### Table of surface energy and mean nearest-neighbour distance: films with (10-10) faces

For this sheet I ran EAM calculations in LAMMPS 22 Jul 2025 on 13 films with (10-10) faces. The table gives the resulting surface energy and mean nearest-neighbour distance.

| crystal | crystal structure | film | surface energy (J/m²) | mean nearest-neighbour distance (Å) |
|---|---|---|---|---|
| Mg(10-10) | hcp | 5.5 Å | 0.379 | 3.101 |
| Mg5Pb(10-10) | P-62m | 4.8 Å | 0.458 | 3.186 |
| Ag(10-10) | hcp | 9.9 Å | 0.659 | 2.858 |
| Al2Cu(10-10) | CdI2 type | 12.3 Å | 1.243 | 2.539 |
| Pd(10-10) | P6_3/mmc | 7.1 Å | 1.272 | 2.675 |
| CoAg(10-10) | R-3m | 5.5 Å | 1.307 | 2.554 |
| AlCu(10-10) | R-3m | 7.1 Å | 1.357 | 2.514 |
| AuPd(10-10) | R-3m | 6.5 Å | 1.375 | 2.706 |
| NiPd(10-10) | R-3m | 5.4 Å | 1.725 | 2.530 |
| Ni(10-10) | hcp | 6.5 Å | 1.863 | 2.479 |
| TaCo2(10-10) | P6_3/mmc | 4.1 Å | 2.330 | 2.456 |
| CuPt(10-10) | R-3m | 5.4 Å | 2.593 | 2.546 |
| CoPt(10-10) | R-3m | 4.6 Å | 2.623 | 2.485 |

In most cases, the crystal with the larger mean nearest-neighbour distance has the lower surface energy. Not every pair follows this. For AuPd(10-10) the mean nearest-neighbour distance is 2.706 Å and for Al2Cu(10-10) it is 2.539 Å, so AuPd(10-10) has the larger mean nearest-neighbour distance, yet the surface energy of AuPd(10-10), 1.375 J/m², is higher than that of Al2Cu(10-10), 1.243 J/m². In this table Mg5Pb(10-10) has the largest mean nearest-neighbour distance, 3.186 Å, and TaCo2(10-10) the smallest, 2.456 Å.